Films with (001) faces: mean nearest-neighbour distance and work function

For 11 films with (001) faces we computed the mean nearest-neighbour distance and work function with PBEsol in Quantum ESPRESSO, and the results are collected in the table.

| crystal | crystal structure | film | mean nearest-neighbour distance (Å) | work function (eV) |
|---|---|---|---|---|
| Zr4HfN5(001) | I4/m | 9.1 Å | 2.1984 | 2.205 |
| YNi(001) | Pnma | 5.4 Å | 2.5245 | 3.042 |
| Ti2NbN3(001) | I4/mmm | 12.8 Å | 2.0692 | 3.251 |
| Nb(001) | – | 10 Å, Nb at the surface | 2.7607 | 3.666 |
| Ta(001) | bcc | 11.5 Å | 2.7849 | 3.899 |
| In3Ru(001) | P4_2/mnm | 7.2 Å | 2.6568 | 4.231 |
| MnGe(001) | P2_13 | 7.0 Å | 2.4125 | 4.441 |
| PdAs2(001) | Pa-3 | 9.0 Å | 2.4426 | 4.924 |
| TaW2(001) | Fmmm | 6.7 Å | 2.7406 | 4.944 |
| ZnPt(001) | P2_13 | 4.9 Å | 2.5125 | 4.957 |
| MnS2(001) | Fd-3m | 9.3 Å | 2.2433 | 5.568 |

The mean nearest-neighbour distance spans the range from 2.0692 Å for Ti2NbN3(001) to 2.7849 Å for Ta(001). We looked for a trend between the work function and the mean nearest-neighbour distance here and found none worth stating.